**Table of crystals that contain nickel with elastic constant C12 and minimum optical phonon frequency**

Each row of the table is one of 15 crystals that contain nickel. The columns give the elastic constant C12 and minimum optical phonon frequency. These are results of PET-OMat-S calculations in UPET.

\begin{tabular}{lrr}
\hline
crystal & C12 (GPa) & min. optical phonon at Γ (cm⁻¹) \\
\hline
NiW3 (Fm-3m) & 251.22 & 117.0 \\
NiRu7 (Im-3m) & 334.64 & -251.8 \\
Ni2Mo (I4/mmm) & 287.36 & 176.5 \\
CoNi2Pd2 (I4mm) & 88.79 & 94.5 \\
Ni3IrSi4 (R3) & 176.06 & 109.6 \\
NiW2 (I4/mmm) & 248.21 & 120.4 \\
La2NiGeO6 (P4/mmm) & 87.59 & 37.4 \\
Zn2CdNi (P4/mmm) & 70.26 & 58.8 \\
CoNi2Pt (R-3m) & 151.43 & 73.9 \\
Ni2Cu3Pd4Sn3 (P3m1) & 124.30 & 23.0 \\
TaAl3Ni2 (P4/mmm) & 95.45 & 104.2 \\
Al2Ni3Cu3 (P-4m2) & 112.24 & 145.3 \\
Al2Ni5Pt (R-3m) & 149.24 & 78.0 \\
Ni9PtRu2 (P4/mmm) & 171.54 & 90.1 \\
InNi2Ag (Heusler) & 133.03 & 137.8 \\
\hline
\end{tabular}

The highest minimum optical phonon frequency in the table belongs to Ni2Mo, at 176.5 cm⁻¹. The lowest belongs to NiRu7, at −251.8 cm⁻¹. In this table the elastic constant C12 and the minimum optical phonon frequency show no clear relation.

Check the phonon table for negative frequencies. Each one stands for an imaginary frequency. Their presence means that this form of the structure is not stable.